**Calculated distance to the site's neighbours and change in volume per atom for point defects in crystals that contain indium**

The table lists 17 point defects in crystals that contain indium together with their distance to the site's neighbours and change in volume per atom, as calculated with PET-MAD-S 1.6+D3(BJ) in UPET.

\begin{tabular}{lrrrr}
\hline
crystal & crystal structure & defect & mean distance to neighbours (Å) & change in volume (\%) \\
\hline
Al2Ga3InN6 & Pm & Pb-doped, cell of 24 atoms & 2.1522 & 4.59 \\
AlIn5As6 & Cm & 16.7\% Sn & 2.7316 & 4.30 \\
Sc3In2N5 & R-3m & 6.67\% S & 2.4958 & 3.96 \\
GaInTeSe & R3m & 14.3\% Br & 2.8074 & 2.07 \\
LiInO2 & I4\_1/amd & 25\% Zn & 2.1423 & 1.58 \\
CuInS2 & I-42d & Cl-doped, cell of 32 atoms & 2.7523 & 1.36 \\
Sc2InN3 & Immm & 10\% Zr & 2.2339 & 0.81 \\
GaInP2 & R3m & S-doped, cell of 28 atoms & 2.5659 & 0.59 \\
Ga3InN4 & P3m1 & 6.25\% O & 2.1069 & 0.54 \\
Al3In2As5 & Imm2 & 10\% Ge & 2.5030 & 0.42 \\
Ga5InAs3P3 & Cm & 11.1\% S & 2.4934 & 0.32 \\
AlInAs2 & R3m & Ga-doped, cell of 32 atoms & 2.4979 & -0.02 \\
Ga2In3P5 & R3m & Mg-doped, cell of 30 atoms & 2.4756 & -0.42 \\
In3SbAsP & Pm & 16.7\% Cd & 2.6107 & -0.91 \\
GaIn7Se8 & Pm & 12.5\% P & 2.5101 & -1.15 \\
In2O3 & Pbcn & 6.25\% Ga & 2.0528 & -1.58 \\
InAgSe2 & I-42d & 25\% Ge & 2.4491 & -1.71 \\
\hline
\end{tabular}

The distance to the site's neighbours is largest for GaInTeSe with 14.3% Br and smallest for In2O3 with 6.25% Ga, with values of 2.8074 Å and 2.0528 Å. We see no clear relation between the change in volume per atom and the distance to the site's neighbours in this table. Splitting the table, we find a mean distance to the site's neighbours of 2.2472 Å for the 4 crystals that contain nitrogen and 2.5071 Å for the others.